For 14 crystals that contain oxygen, band gaps were calculated with HSE06 using the unnamed plane-wave code. The results are given below. The geometries are those obtained from an earlier relaxation with PBE. Unlike the other quantities, the mean atomic mass requires no calculation of the crystal. It is fixed by the formula.

| crystal | structure | mean atomic mass (u) | band gap (eV) |
|---|---|---|---|
| NaO | P4_2/mmc | 19 | 0.00 |
| VP2O7 | P2_1 | 22 | 2.77 |
| MoGeH2O6 | R-3 | 27 | 2.63 |
| ZrTi3O8 | Cm | 30 | 4.37 |
| ScAlGa2O6 | R3 | 31 | 5.46 |
| Zn4AlInO7 | P6_3/mmc | 40 | 2.88 |
| Mg4Ta2O9 | P-3c1 | 40 | 5.90 |
| Ti2SnPbO6 | P4/mmm | 52 | 2.32 |
| TaAsO4 | Pnna | 53 | 4.22 |
| Sr2HfRuO6 | I4/m | 55 | 0.00 |
| YNbSe2O2 | P-4m2 | 62 | 0.48 |
| ZrTi2Pb3O9 | Cmm2 | 64 | 3.53 |
| La2LuYO6 | Pm | 64 | 5.47 |
| GaPb2SbO6 | P4/mmm | 70 | 1.74 |

From these data, no systematic connection between band gap and mean atomic mass can be stated. A close match in band gap between ScAlGa2O6 and La2LuYO6 (5.46 eV, 5.47 eV) is accompanied by a clear difference in mean atomic mass (31 u, 64 u). It cannot be concluded from these calculations that all of these crystals can be made. Some exist only on paper.